### Maximum gap near the Fermi level, change in volume per atom and distance to the site's neighbours for a set of point defects in crystals that contain zirconium

In the table below, 8 point defects in crystals that contain zirconium are listed together with their maximum gap near the Fermi level, change in volume per atom and distance to the site's neighbours, which were calculated with r2SCAN using the unnamed code.

<table>
<tr><th>crystal</th><th>crystal structure</th><th>defect</th><th>max. gap near the Fermi level (eV)</th><th>change in volume (%)</th><th>mean distance to neighbours (Å)</th></tr>
<tr><td>Zr3Ni3Sb4</td><td>I-43d</td><td>Au-doped, cell of 40 atoms</td><td>0.49</td><td>1.60</td><td>2.802</td></tr>
<tr><td>ZrSeF2</td><td>P4/mmm</td><td>Ti-doped, cell of 32 atoms</td><td>0.54</td><td>-2.11</td><td>1.991</td></tr>
<tr><td>ZrP2S6</td><td>P4_2/m</td><td>Sn-doped, cell of 36 atoms</td><td>1.84</td><td>3.65</td><td>2.422</td></tr>
<tr><td>ZrO2</td><td>I4_1/amd</td><td>N-doped, cell of 30 atoms</td><td>2.19</td><td>0.63</td><td>2.170</td></tr>
<tr><td>ZrSiO4</td><td>I4_1/amd</td><td>W-doped, cell of 48 atoms</td><td>2.83</td><td>-0.52</td><td>2.179</td></tr>
<tr><td>BaZrO3</td><td>I4/mcm</td><td>Hf-doped, cell of 40 atoms</td><td>3.79</td><td>-0.23</td><td>2.091</td></tr>
<tr><td>ZrHf2TiO8</td><td>I-4</td><td>Sc-doped, cell of 24 atoms</td><td>3.79</td><td>0.15</td><td>2.234</td></tr>
<tr><td>SrZrO3</td><td>Pnma</td><td>Ta-doped, cell of 40 atoms</td><td>4.07</td><td>-0.73</td><td>2.018</td></tr>
</table>

The distance to the site's neighbours ranges from 1.991 Å for Ti-doped ZrSeF2 to 2.802 Å for Au-doped Zr3Ni3Sb4. Crystals with a larger change in volume per atom mostly have a larger distance to the site's neighbours as well. Sn-doped ZrP2S6 and Au-doped Zr3Ni3Sb4 run against this tendency. Although Sn-doped ZrP2S6 has the larger change in volume per atom (3.65 %, compared with 1.60 % for Au-doped Zr3Ni3Sb4), its distance to the site's neighbours of 2.422 Å is smaller than the 2.802 Å of Au-doped Zr3Ni3Sb4. Taken together, the 5 crystals that contain oxygen give a mean distance to the site's neighbours of 2.138 Å, the remaining ones a mean of 2.405 Å.